The ionisation energy, electron affinity and band gap in this table came from HSE06 calculations run in VASP, one for each of the 13 films with (10-10) faces. Before any of this, the crystal structures had been relaxed with PBE.

| crystal | crystal structure | film | ionisation energy (eV) | electron affinity (eV) | band gap (eV) |
|---|---|---|---|---|---|
| LaCl3(10-10) | P6_3/m | 13.2 Å | 8.6 | 2.8 | 5.74 |
| AlP(10-10) | wurtzite | 13.5 Å | 6.2 | 3.7 | 2.49 |
| ScAl3O6(10-10) | P-3m1 | 10.9 Å | 7.3 | 2.6 | 4.65 |
| LiI(10-10) | wurtzite | 4.0 Å | 7.4 | 1.7 | 5.70 |
| InSb(10-10) | wurtzite | 16.1 Å | 4.9 | 4.1 | 0.83 |
| PbS(10-10) | P6_3mc | 10.7 Å | 5.3 | 3.9 | 1.36 |
| ScAlN2(10-10) | R-3m | 3.5 Å | 4.7 | 2.4 | 2.34 |
| PbSnS2(10-10) | R-3m | 7.3 Å | 5.4 | 4.1 | 1.32 |
| MgO(10-10) | P6_3/mmc | 9.1 Å | 6.4 | 1.9 | 4.45 |
| CdZnS2(10-10) | P6_3mc | 3.5 Å | 6.4 | 3.3 | 3.14 |
| CdS(10-10) | P6_3mc | 10.9 Å | 6.3 | 4.2 | 2.10 |
| Na3ICl2(10-10) | P-3m1 | 11.0 Å | 6.4 | 2.3 | 4.11 |
| SiC(10-10) | P6_3mc | 8.0 Å, H-capped | 5.7 | 1.9 | 3.77 |

LaCl3(10-10) stood out with the largest band gap of the set, 5.74 eV, and InSb(10-10) with the smallest band gap, 0.83 eV. On the whole, band gap and ionisation energy moved together here. Where the band gap was larger, the ionisation energy was mostly higher. One exception was ScAlN2(10-10) against PbSnS2(10-10). ScAlN2(10-10) had the larger band gap (2.34 eV against 1.32 eV), yet its ionisation energy was lower, 4.7 eV against 5.4 eV. Averaged over the 4 crystals that contain sulfur, the band gap came to 1.98 eV, and over the rest to 3.79 eV.